Below are the degree of spin polarisation near the Fermi level and net spin moment per atom of 12 crystals that contain silicon. They were calculated with LDA (VWN). The program was FLEUR. All structures had already been relaxed with PBEsol. This is a different method from the one used for the values. The mean atomic mass is not a result of the calculations. It follows from the formula of each crystal.

| crystal | structure | degree of spin polarisation (%) | mean atomic mass (u) | net moment per atom (μB) |
|---|---|---|---|---|
| SmRuSi | P4/nmm | 91.19 | 93 | 2.0 |
| GdRu2Si2 | I4/mmm | 12.36 | 83 | 1.4 |
| Co3SiGe | Cmcm | 13.68 | 56 | 0.2 |
| Co2SiGe | P4/mmm | 46.83 | 55 | 0.2 |
| Mn6SiSnC2 | P4/mmm | 34.51 | 50 | 0.5 |
| Fe3Si | Fm-3m | 25.25 | 49 | 1.1 |
| Mn3Si | Fm-3m | 59.21 | 48 | 0.3 |
| Fe2Si | P-3m1 | 40.62 | 47 | 0.7 |
| V2FeSi | Heusler | 16.89 | 46 | 0.4 |
| V2MnSi | Heusler | 32.88 | 46 | 0.1 |
| VNiSi | half-Heusler | 71.21 | 46 | 0.3 |
| CoSi | P4/mmm | 5.53 | 44 | 0.1 |

The net spin moment per atom does not follow the degree of spin polarisation near the Fermi level in any clear way here. SmRuSi has the highest degree of spin polarisation near the Fermi level in the table, at 91.19 %. CoSi has the lowest, at 5.53 %.